### Crystals that contain silicon and their minimum direct gaps

This table covers minimum direct gaps for 7 crystals that contain silicon. The numbers come from calculations. They were run in Quantum ESPRESSO 7.5 with PW91. A separate method was used for the structures. They were relaxed with r2SCAN first. The mean atomic mass is known from the formula alone. The calculations do not produce it.

| crystal | minimum direct gap (eV) | mean atomic mass (u) |
|---|---|---|
| SiO2 (C2/c) | 5.9 | 20.0 |
| TiSiO4 (P-3m1) | 3.3 | 23.3 |
| HfSi2GeO8 (Pmmm) | 1.8 | 36.3 |
| TaAlSiGeO8 (I-4m2) | 4.1 | 36.4 |
| HfSiO4 (P-3m1) | 4.0 | 45.1 |
| Si2Ge3Sn (Imm2) | 0.5 | 65.5 |
| Ru4Si3Ge (R3) | 0.3 | 70.1 |

SiO2 has the largest minimum direct gap in the table, at 5.9 eV. Ru4Si3Ge has the smallest, at 0.3 eV. The minimum direct gap tends to go against the mean atomic mass. Crystals whose mean atomic mass is higher mostly have a minimum direct gap that is smaller. Not every pair fits. TaAlSiGeO8 has the higher mean atomic mass, 36.4 u compared with 23.3 u for TiSiO4. Its minimum direct gap, 4.1 eV, is larger than the 3.3 eV of TiSiO4. Split the table into two groups. The 4 crystals that contain germanium have a mean minimum direct gap of 1.7 eV. The rest average 4.4 eV.